The table lists volume per atom and net spin moment per atom for 7 crystals that contain cobalt, calculated with r2SCAN in the unnamed plane-wave code.

```
crystal	structure	volume per atom (Å³)	net moment per atom (μB)
Fe3Co2Ni7	P2/m	10.872	1.4
HfCo3	R-3m	12.832	0.7
V2Co4Si3Ge	Amm2	12.862	0.5
Co3TeO6	R3	10.672	0.9
MnFe2CoNi12	R-3m	10.883	1.3
Co3NiCu8Ag4	P3m1	12.975	0.4
V2Co4SiGe3	Amm2	13.517	0.6
```

Of all entries, Fe3Co2Ni7 has the largest net spin moment per atom, 1.4 μB, and Co3NiCu8Ag4 the smallest net spin moment per atom, 0.4 μB. On the whole, volume per atom runs against net spin moment per atom: the larger the net spin moment per atom, the smaller the volume per atom, with exceptions. Compare Fe3Co2Ni7 and Co3TeO6. Fe3Co2Ni7 has a larger net spin moment per atom (1.4 μB vs 0.9 μB), but its volume per atom is larger: 10.872 Å³ vs 10.672 Å³.